Using the unnamed code at the r2SCAN level, we calculated the net spin moment per atom and band gap of 14 crystals that contain potassium. The table summarizes the results.

```
crystal            structure  net moment per atom (μB)  band gap (eV)
KMnF3       cubic perovskite                     0.000          3.315
K4Na2MnCl8            I4/mmm                     0.333          3.868
KFeF3       cubic perovskite                     0.000          0.000
K3MoI6                 Fm-3m                     0.300          2.065
RbKCuBr4               I-4m2                     0.143          0.742
K2CuCl4               P4/mmm                     0.143          0.826
KTi2FeO6              P4/mmm                     0.500          0.000
KCa2OsO6               Fm-3m                     0.100          0.000
KEuAg5Pd5               Cmm2                     0.568          0.000
KLiMnCl6                P312                     0.333          1.699
K3MoCl6                Fm-3m                     0.300          2.447
RbK2Mn2F7             I4/mmm                     0.833          2.257
KLaCr2O6              P4/mmm                     0.400          0.000
KCoF3       cubic perovskite                     0.600          0.000
```

For the 4 crystals that contain manganese, the band gap averages 2.785 eV, compared with 0.608 eV for the rest. The data give no clear link between the net spin moment per atom and the band gap.